# Calculated volume per atom and density of crystals of space group R-3c

For 12 crystals of space group R-3c, the volume per atom and density were computed with MACE-MPA-0. The program used was MACE 0.3.16. The table summarises the results. Only the mean atomic mass is not a calculated quantity here, as it follows from the formula.

```
crystal	volume per atom (Å³)	density (g/cm³)	mean atomic mass (u)
Cr2O3	10.3	4.922	30
AlCl3	21.5	2.579	33
TeO3	12.2	5.996	44
TaHO3	9.2	8.289	46
AgSbO3	12.6	7.323	56
Rh2S3	16.9	5.941	60
SrHfO3	14.0	7.476	63
LuScS3	23.5	4.463	63
Ta4Ag2O11	12.5	8.725	66
Ba4PdO6	18.1	6.255	68
Cs6Cl4O	40.8	3.535	87
Lu2S3	23.7	6.252	89
```

In most cases, a crystal whose mean atomic mass is higher also has a volume per atom that is larger. The tendency does not hold for every pair. Compare Ta4Ag2O11 and AlCl3: Ta4Ag2O11 has the higher mean atomic mass (66 u against 33 u), while its volume per atom is smaller (12.5 Å³ against 21.5 Å³). The volume per atom ranges from 9.2 Å³ for TaHO3 to 40.8 Å³ for Cs6Cl4O.